Density and lattice parameter c for a set of crystals with the wurtzite structure

The table lists the density and lattice parameter c of 14 crystals with the wurtzite structure. All values were calculated with PET-MAD-S 1.6 in UPET 0.3.1.

```
crystal  density (g/cm³)   c (Å)
AgBr                 5.1  7.0420
WAs                 12.5  8.7616
BeSe                 4.2  6.0017
BAs                  5.2  5.5689
MgO                  2.8  5.0145
PbSe                 6.6  6.1913
CdAs                 5.8  7.7481
InSb                 5.6  7.6140
HgTe                 7.7  7.6481
LaTe                 4.8  9.1245
TaAs                11.4  9.0104
LiI                  3.4  7.3527
HfS                  8.6  8.1448
GeS                  3.5  5.4577
```

In most cases, a larger lattice parameter c goes with a higher density. Compare LaTe with PbSe. The lattice parameter c of LaTe is larger, at 9.1245 Å against 6.1913 Å. But its density is lower, at 4.8 g/cm³ against 6.6 g/cm³. LaTe and TaAs have nearly the same lattice parameter c, 9.1245 Å and 9.0104 Å. Their densities differ clearly: 4.8 g/cm³ and 11.4 g/cm³. LaTe has the largest lattice parameter c, 9.1245 Å. MgO has the smallest lattice parameter c, 5.0145 Å.